The table below lists the formation energy, band gap and volume per atom of 8 crystals of space group Cc that contain oxygen, as they were calculated with PBEsol in VASP. No calculation was needed for the mean atomic mass, which was obtained from the formula of each crystal. Such calculations left open whether all these crystals could be made. Some of them had never existed except on paper.

```
crystal   formation energy (eV/atom)  band gap (eV)  mean atomic mass (u)  volume per atom (Å³)
SiCO4                          −1.90            6.7                  17.3                10.455
NaH3SO5                        −1.47            5.6                  13.8                10.636
LaYBe2O5                       −3.22            4.4                  36.2                10.700
GeCO4                          −1.34            4.2                  24.8                11.054
VPO5                           −2.34            1.7                  23.1                11.711
SnCO4                          −1.26            2.2                  32.5                11.994
Li2CS2O                        −0.96            1.9                  17.7                14.839
GeAs2CO                         0.03            0.7                  50.1                16.343
```

As a tendency, the volume per atom decreased across the table as the band gap increased. An exception was found in SnCO4 and VPO5. Although the band gap was larger for SnCO4 (2.2 eV) than for VPO5 (1.7 eV), the volume per atom of SnCO4 was larger: 11.994 Å³ against 11.711 Å³. The largest volume per atom in the table was that of GeAs2CO, 16.343 Å³, and the smallest was that of SiCO4, 10.455 Å³. The volume per atom increased step by step along the series SiCO4 10.455 Å³, GeCO4 11.054 Å³, SnCO4 11.994 Å³, in which one element moved down its group and nothing else changed. The mean volume per atom was 12.937 Å³ for the 5 crystals that contain carbon and 11.016 Å³ for the others.